### Computed values for crystals that contain oxygen: band gaps

This table gives calculated values of the band gaps for 8 crystals that contain oxygen. The calculations were carried out with optB88-vdW in CP2K 2026.2. Before these calculations, the structures had been relaxed with r2SCAN. The mean atomic mass is derived from the composition given by the formula, not from any calculation.

```
crystal	structure	band gap (eV)	mean atomic mass (u)
ZrTiSnPbO6	Imm2	1.645	56.10
BaSr2Sn3O9	P4/mmm	1.174	54.18
Ba2YCu3O7	Pmmm	0.000	51.25
BaTiO3	cubic perovskite	1.726	46.64
Mg4Ta2O9	P-3c1	4.314	40.21
V2ZnO6	C2/m	2.187	29.25
Mg4Zn3O7	R-3m	2.072	28.95
SiGeO4	I4_1md	3.331	27.45
```

The values of band gap span the interval between Ba2YCu3O7, at 0.000 eV, and Mg4Ta2O9, at 4.314 eV. A larger band gap usually goes together with a lower mean atomic mass in this table. Not every pair follows this rule. With 1.645 eV against 0.000 eV, ZrTiSnPbO6 has a larger band gap than Ba2YCu3O7, but its mean atomic mass is higher: 56.10 u compared with 51.25 u. Of the crystals listed, 3 contain barium. Their mean band gap is 0.967 eV, while the mean for all others is 2.710 eV.